This table covers 6 crystals that contain lanthanum. Its columns give the volume per atom, degree of spin polarisation near the Fermi level and formation energy, computed with PBE using VASP.

```
crystal,volume per atom (Å³),degree of spin polarisation (%),formation energy (eV/atom)
La2MnFeO6 (Fm-3m),11.774,99,-2.515
LaTiPt2 (Heusler),20.599,51,-0.640
LaNd (R-3m),35.503,50,0.012
LaMnPb2 (I4/mmm),27.766,19,-0.180
LaMn2Ge2C (P4/mmm),14.844,9,-0.381
LaTiTeO2 (P4/mmm),18.936,7,-1.847
```

LaNd has the largest volume per atom here, 35.503 Å³. La2MnFeO6 has the smallest, 11.774 Å³. Now compare the formation energy with the volume per atom. Crystals whose formation energy is higher mostly have a larger volume per atom too. This is a tendency, not a strict rule. Compare LaMn2Ge2C with LaTiPt2. The formation energy is -0.381 eV/atom for LaMn2Ge2C and -0.640 eV/atom for LaTiPt2. The volume per atom is 14.844 Å³ for LaMn2Ge2C and 20.599 Å³ for LaTiPt2. So here the trend breaks, since the volume per atom of LaMn2Ge2C is smaller.